The table reports density of states near the Fermi level and surface energy for 10 films with (111) faces. These values were not measured but calculated, with PBEsol in VASP.

```
crystal     crystal structure    film  DOS within 0.2 eV of the Fermi level (states/eV per atom)  surface energy (J/m²)
PdRu3(111)         Cu3Au type  17.5 Å                                                       1.24                    2.4
TiCo3(111)         Cu3Au type   6.1 Å                                                       1.12                    2.6
CoSi2(111)           fluorite   6.2 Å                                                       0.57                    1.7
LuPd3(111)         Cu3Au type   6.9 Å                                                       0.56                    1.7
W(111)                    bcc  10.9 Å                                                       0.47                    3.9
HfAl3(111)         Cu3Au type   7.0 Å                                                       0.47                    1.3
LiZn(111)               Fd-3m  14.0 Å                                                       0.40                    1.5
NaPb3(111)         Cu3Au type   8.4 Å                                                       0.32                    0.4
Cu(111)                   fcc  16.5 Å                                                       0.31                    1.6
Au(111)                   fcc  16.5 Å                                                       0.30                    1.0
```

Crystals with a higher surface energy tend to have a higher density of states near the Fermi level as well. One deviation is seen for W(111) compared with CoSi2(111): the surface energy is higher for W(111) (3.9 J/m²) than for CoSi2(111) (1.7 J/m²), whereas the density of states near the Fermi level of W(111) (0.47 states/eV per atom) is lower than that of CoSi2(111) (0.57 states/eV per atom). The surface energy is highest for W(111) (3.9 J/m²) and lowest for NaPb3(111) (0.4 J/m²).